# Crystals of two elements: computed estimated Vickers hardness and volume per atom

The table below lists estimated Vickers hardness and volume per atom for 8 crystals of two elements, all calculated with RPBE in SIESTA 5.4.2.

| crystal | estimated Vickers hardness (GPa) | volume per atom (Å³) |
|---|---|---|
| SiC (zinc blende) | 28.7 | 10.7 |
| GaN (wurtzite) | 14.2 | 12.2 |
| SnC (zinc blende) | 12.1 | 17.1 |
| GaP (wurtzite) | 7.2 | 21.8 |
| GaAs (zinc blende) | 6.1 | 25.2 |
| GaAs (wurtzite) | 5.8 | 25.0 |
| GaAs (Pa-3) | 5.8 | 23.3 |
| InAs (Pa-3) | 3.6 | 28.5 |

Of all the crystals listed, SiC has the highest estimated Vickers hardness (28.7 GPa) and InAs the lowest (3.6 GPa). In most cases a larger volume per atom goes along with a lower estimated Vickers hardness. Compare GaAs (zinc blende) with GaAs (Pa-3): GaAs (zinc blende) has the larger volume per atom, 25.2 Å³ against 23.3 Å³, and still its estimated Vickers hardness is higher, 6.1 GPa against 5.8 GPa. The estimated Vickers hardness drops steadily through GaN 14.2 GPa, GaP 7.2 GPa, GaAs (wurtzite) 5.8 GPa, as one element moves down its group. The 4 crystals that contain arsenic have a mean estimated Vickers hardness of 5.3 GPa, against 15.5 GPa for the rest.